Below are the calculated transverse speed of sound and density of 8 crystals that contain cobalt. All values come from optB88-vdW calculations in SIESTA.

```
crystal	structure	transverse speed of sound (km/s)	density (g/cm³)
AlCo	CsCl type	4.140	6.1
Al3Co	Cu3Au type	3.616	4.2
CoSi2	fluorite	3.574	4.9
TiMnCo2	Heusler	3.175	7.4
FeCo	CsCl type	3.112	8.3
CoIr	P4/mmm	3.068	16.5
TiCo2Sn	Heusler	2.964	8.4
CoPt3	Cu3Au type	2.118	18.1
```

The density and the transverse speed of sound tend to run in opposite directions: a higher density usually comes with a lower transverse speed of sound. The tendency fails for AlCo and Al3Co. Although AlCo has the higher density, 6.1 g/cm³ against 4.2 g/cm³, its transverse speed of sound of 4.140 km/s is higher than the 3.616 km/s of Al3Co. Of the crystals listed, AlCo has the highest transverse speed of sound (4.140 km/s) and CoPt3 the lowest (2.118 km/s).